**Calculated density and volume per atom for crystals of two elements**

Here are 17 crystals of two elements with their density and volume per atom. The values come from r2SCAN calculations run in the unnamed plane-wave code.

```
crystal               density (g/cm³)  volume per atom (Å³)
Zn2Si (antifluorite)            5.296                 16.60
BeTe (NiAs type)                5.843                 19.41
SiO2 (P6_422)                   2.437                 13.65
Cu3Ag (Cmmm)                    9.525                 13.01
RhPb (P6/mmm)                  12.294                 20.94
WO3 (P4/ncc)                    7.112                 13.53
Ti5Ge3 (P6_3/mcm)               5.922                 16.03
Ru4C (Pm-3m)                   11.007                 12.56
SiO2 (Pbcn)                     4.346                  7.65
AlRu (P3m1)                     7.467                 14.24
VIr3 (I4/mmm)                  18.805                 13.85
Cu3Se2 (P-42_1m)                6.681                 17.33
K3Bi (Fm-3m)                    3.398                 39.86
Ti3Ag (I4/mmm)                  6.159                 16.95
Ag3Au (P6_3/mmc)               12.428                 17.39
Th5Bi3 (P6_3/mcm)              11.508                 32.23
LiI (rock salt)                 4.077                 27.25
```

In this set, knowing the volume per atom doesn't tell you much about the density. Density in g/cm³ is 1.6605 times the mean atomic mass (in u) divided by the volume per atom (in Å³). The largest volume per atom here belongs to K3Bi, at 39.86 Å³. The smallest volume per atom belongs to SiO2 (Pbcn), at 7.65 Å³. Compare SiO2 (P6_422) (volume per atom 13.65 Å³, density 2.437 g/cm³) with VIr3 (volume per atom 13.85 Å³, density 18.805 g/cm³): close in the first, clearly apart in the second.